Table of minimum direct gap and volume per atom for crystals of space group Amm2

The values below are calculated, not measured. They give the minimum direct gap and volume per atom of 12 crystals of space group Amm2, from r2SCAN runs in GPAW 26.7.0. The mean atomic mass needs no calculation. The formula fixes it.

```
crystal      minimum direct gap (eV)  mean atomic mass (u)  volume per atom (Å³)
AlB3As4                          0.9                  44.9                 16.06
Ga2In6Te7S                       0.2                 109.6                 31.00
VIn2PO8                          3.7                  36.6                 12.84
Hf2SnPbO6                        2.8                  77.9                 14.32
CaZn3O4                          1.7                  37.5                 13.60
AlGaIn6S8                        1.1                  65.1                 25.61
Rb6SbPTe8                        0.7                 105.4                 43.02
CsPbIBr2                         1.7                 125.4                 44.70
SrCa3Zn2P4                       0.7                  46.3                 26.98
Mg3ZnTeSe2S                      1.4                  57.0                 26.11
TiGeO3                           2.5                  33.7                 12.18
Hf3TiO8                          3.3                  59.3                 10.79
```

The minimum direct gap ranges from 0.2 eV for Ga2In6Te7S to 3.7 eV for VIn2PO8. The table shows a trend. When the volume per atom is larger, the minimum direct gap is mostly smaller. Compare CsPbIBr2 and AlB3As4: volume per atom 44.70 Å³ and 16.06 Å³, minimum direct gap 1.7 eV and 0.9 eV. Here the crystal with the larger volume per atom has the larger minimum direct gap, against the trend. Split the table in two. The 5 crystals that contain oxygen have a mean minimum direct gap of 2.8 eV. The remaining ones average 1.0 eV.